Results for crystals of space group P3m1: volume per atom, maximum zone-centre phonon frequency without LO shift and formation energy

For 13 crystals of space group P3m1 we compute the volume per atom, maximum zone-centre phonon frequency without LO shift and formation energy with PET-OMAD-S in UPET. The table gives the values.

<table>
<tr><th>crystal</th><th>volume per atom (Å³)</th><th>max. phonon at Γ, no LO shift (cm⁻¹)</th><th>formation energy (eV/atom)</th></tr>
<tr><td>TiVMoN3</td><td>9.17</td><td>633.7</td><td>−1.153</td></tr>
<tr><td>Hf2TiCN2</td><td>10.99</td><td>634.3</td><td>−1.660</td></tr>
<tr><td>ZrSi7C8</td><td>11.03</td><td>897.0</td><td>−0.164</td></tr>
<tr><td>ScAl4GaN6</td><td>11.21</td><td>810.1</td><td>−1.347</td></tr>
<tr><td>WMoSi2C4</td><td>11.46</td><td>791.4</td><td>0.191</td></tr>
<tr><td>ZnGeN2</td><td>11.50</td><td>760.1</td><td>−0.149</td></tr>
<tr><td>YAlGa4N6</td><td>12.21</td><td>744.8</td><td>−0.818</td></tr>
<tr><td>GaInSb2N4</td><td>16.70</td><td>631.2</td><td>0.302</td></tr>
<tr><td>AlSbAsN</td><td>20.46</td><td>657.4</td><td>0.406</td></tr>
<tr><td>Zn2HgS3</td><td>21.09</td><td>331.9</td><td>−0.586</td></tr>
<tr><td>SiGe3</td><td>21.95</td><td>385.6</td><td>0.014</td></tr>
<tr><td>Au3Bi2Sb</td><td>26.42</td><td>181.3</td><td>0.250</td></tr>
<tr><td>Cd3HgSe4</td><td>28.32</td><td>190.8</td><td>−0.473</td></tr>
</table>

The largest value of the volume per atom belongs to Cd3HgSe4 (28.32 Å³) and the smallest to TiVMoN3 (9.17 Å³). Crystals with a larger volume per atom mostly have a lower maximum zone-centre phonon frequency without LO shift. A comparison of WMoSi2C4 and TiVMoN3 runs against this tendency. WMoSi2C4 has the larger volume per atom of the two (11.46 Å³ against 9.17 Å³), while its maximum zone-centre phonon frequency without LO shift (791.4 cm⁻¹) is higher than that of TiVMoN3 (633.7 cm⁻¹). Averaging over the 7 crystals that contain nitrogen, we obtain a volume per atom of 13.18 Å³. The remaining crystals average 20.05 Å³.